A table of lattice parameter c, density and density of states near the Fermi level for crystals of space group R-3c

Here we have 14 crystals of space group R-3c, and for each one the table lists the lattice parameter c, density and density of states near the Fermi level, all calculated with PBEsol in the unnamed code.

| crystal | c (Å) | density (g/cm³) | DOS within 0.2 eV of the Fermi level (states/eV per atom) |
|---|---|---|---|
| Li2F3 | 14.63 | 2.50 | 1.26 |
| Fe2O3 | 13.19 | 6.31 | 0.78 |
| Zr3N | 15.55 | 6.76 | 0.82 |
| LiBiSe3 | 14.05 | 6.25 | 0.52 |
| Ag2F3 | 16.60 | 6.03 | 1.08 |
| ZnHgF3 | 13.93 | 8.10 | 0.47 |
| Zr3O | 15.45 | 6.90 | 0.44 |
| Na2Cl3 | 14.78 | 2.13 | 1.03 |
| Na2Br3 | 15.31 | 3.41 | 0.79 |
| TiBiO3 | 12.66 | 8.51 | 0.43 |
| Ag2Cl3 | 17.86 | 4.88 | 1.03 |
| Mo2O3 | 16.65 | 7.73 | 0.15 |
| LiBiS3 | 14.36 | 4.79 | 0.73 |
| Na2F3 | 13.79 | 2.42 | 1.84 |

If we look down the density of states near the Fermi level column, Na2F3 has the highest density of states near the Fermi level, 1.84 states/eV per atom, while Mo2O3 has the lowest density of states near the Fermi level, 0.15 states/eV per atom. As a rough rule in this table, a higher density goes along with a lower density of states near the Fermi level, with some exceptions. Not every pair fits. With 6.76 g/cm³, Zr3N has a higher density than LiBiS3 (4.79 g/cm³), and still its density of states near the Fermi level of 0.82 states/eV per atom is higher than that of LiBiS3, 0.73 states/eV per atom. The 3 crystals that contain sodium have a mean density of states near the Fermi level of 1.22 states/eV per atom, and the rest a mean of 0.70 states/eV per atom.